Using VASP with r2SCAN, we obtained the density of states near the Fermi level and change in volume per atom of 13 gallium-doped crystals, listed in the table below.

| crystal | crystal structure | defect | DOS within 0.4 eV of the Fermi level (states/eV per atom) | change in volume (%) |
|---|---|---|---|---|
| RuSi | CsCl type | Ga-doped, cell of 32 atoms | 0.13 | 0.35 |
| ZrHfSi2 | Amm2 | Ga-doped, cell of 24 atoms | 0.28 | 0.69 |
| Si7Ge | R3 | Ga-doped, cell of 32 atoms | 0.11 | -0.13 |
| TaSi4C5 | P3m1 | Ga-doped, cell of 40 atoms | 0.07 | -0.93 |
| SiC | Cm | Ga-doped, cell of 30 atoms | 0.05 | 1.45 |
| Al12W | Im-3 | Ga-doped, cell of 26 atoms | 0.31 | -0.04 |
| HgPt3 | Cu3Au type | Ga-doped, cell of 32 atoms | 0.84 | -1.05 |
| HfTi3Si8 | Amm2 | Ga-doped, cell of 36 atoms | 0.25 | 0.47 |
| Ir2Si3 | P-3m1 | Ga-doped, cell of 30 atoms | 0.18 | 0.47 |
| Al5Mo | P6_322 | Ga-doped, cell of 36 atoms | 0.19 | 0.08 |
| Al3Pd2 | P-3m1 | Ga-doped, cell of 30 atoms | 0.22 | 0.11 |
| YB4 | P4/mbm | Ga-doped, cell of 40 atoms | 0.12 | 4.11 |
| ZrCuSi2 | P4/nmm | Ga-doped, cell of 32 atoms | 0.39 | 0.48 |

Of all entries, Ga-doped HgPt3 has the highest density of states near the Fermi level, 0.84 states/eV per atom, and Ga-doped SiC the lowest, 0.05 states/eV per atom. Knowing the change in volume per atom of a crystal here says little about its density of states near the Fermi level.